We calculated the band gap and electron affinity of 11 sheets that contain oxygen with LDA in Quantum ESPRESSO. The table collects the results. Structural relaxation was carried out beforehand with rev-vdW-DF2.

| crystal | form | band gap (eV) | electron affinity (eV) |
|---|---|---|---|
| PdSeO3 | 2 layers | 0.974 | 4.450 |
| CrBrO | 2 layers | 0.176 | 5.111 |
| MoO3 | single layer | 1.625 | 7.120 |
| SnO | single layer | 2.941 | 2.712 |
| PbHClO | 2 layers | 2.784 | 3.415 |
| GePbO2 | 2 layers | 1.903 | 2.880 |
| SnPbO2 | 4 layers | 0.859 | 4.144 |
| ZnPtO2 | 3 layers | 0.655 | 5.343 |
| PbO | 3 layers | 1.660 | 2.830 |
| GeSnO2 | single layer | 1.702 | 4.155 |
| WBr2O2 | single layer | 0.569 | 6.417 |

As a tendency, a smaller band gap is found together with a larger electron affinity. Compared with CrBrO, MoO3 has the larger electron affinity (7.120 eV against 5.111 eV), yet its band gap is larger, at 1.625 eV against 0.176 eV. The 4 crystals that contain lead have a mean electron affinity of 3.317 eV, the others one of 5.044 eV. In the table, the largest electron affinity belongs to MoO3 (7.120 eV) and the smallest electron affinity to SnO (2.712 eV).